## Volume per atom and density across crystals of two elements

The table below collects the volume per atom and density for 11 crystals of two elements, computed with PBE in CP2K 2026.2. The mean atomic mass column isn't a calculated result, since it simply follows from the formula.

```
crystal	mean atomic mass (u)	volume per atom (Å³)	density (g/cm³)
MgO2 (Pa-3)	19	9.97	3.13
CuO (P4_2/mmc)	40	11.38	5.80
CuO (C2/c)	40	11.38	5.80
CuO (R3m)	40	11.79	5.60
RuN (zinc blende)	58	11.88	8.04
SnO2 (rutile)	50	12.83	6.50
CdF2 (R-3m)	50	13.84	6.01
MgAu (CsCl type)	111	18.52	9.92
CdAu (CsCl type)	155	19.74	13.01
AgBr (CsCl type)	94	23.41	6.66
GeSe (zinc blende)	76	31.97	3.94
```

Broadly, crystals with a higher density also have a higher mean atomic mass, though not every pair follows this. Not every pair fits. With 5.80 g/cm³, CuO (P4_2/mmc) has a higher density than GeSe (3.94 g/cm³), and still its mean atomic mass of 40 u is lower than that of GeSe, 76 u. The heavier atoms of GeSe would push its density up, but they take up more room, 31.97 Å³ per atom against 11.38 Å³ for CuO (P4_2/mmc). Density is mean atomic mass over volume per atom, so GeSe ends up less dense. Here's one grouping: 5 crystals that contain oxygen, with a mean density of 5.37 g/cm³, and the others, with a mean of 7.93 g/cm³. Of all the crystals here, CdAu gives the highest density, 13.01 g/cm³, and MgO2 the lowest density, 3.13 g/cm³.